**Table of band gap and ionisation energy for films with (11-20) faces**

We calculated the band gap and ionisation energy of 7 films with (11-20) faces with vdW-DF-cx in SIESTA 5.4.2. The results are collected in the table below. The crystal structures were relaxed beforehand with a different method, PBE.

```
crystal	crystal structure	film	band gap (eV)	ionisation energy (eV)
Ga3AsP2(11-20)	P3m1	7.9 Å	1.2	5.138
InCuO2(11-20)	R-3m	10.1 Å	0.2	4.659
MgZn2Te3(11-20)	P3m1	4.4 Å	2.8	5.585
GaInN2(11-20)	R3m	10.2 Å	0.7	5.244
BaSrO2(11-20)	R-3m	5.7 Å	1.0	1.806
AlN(11-20)	wurtzite	7.8 Å	2.7	5.714
CdHgSeS(11-20)	P3m1	6.5 Å	1.7	5.859
```

The ionisation energy and the band gap tend to rise together: a higher ionisation energy usually goes with a larger band gap. The tendency does not hold for CdHgSeS(11-20) and MgZn2Te3(11-20). For CdHgSeS(11-20), the ionisation energy is 5.859 eV and the band gap is 1.7 eV. For MgZn2Te3(11-20), they are 5.585 eV and 2.8 eV. So CdHgSeS(11-20) has the higher ionisation energy but the smaller band gap. CdHgSeS(11-20) has the highest ionisation energy, 5.859 eV. BaSrO2(11-20) has the lowest, 1.806 eV.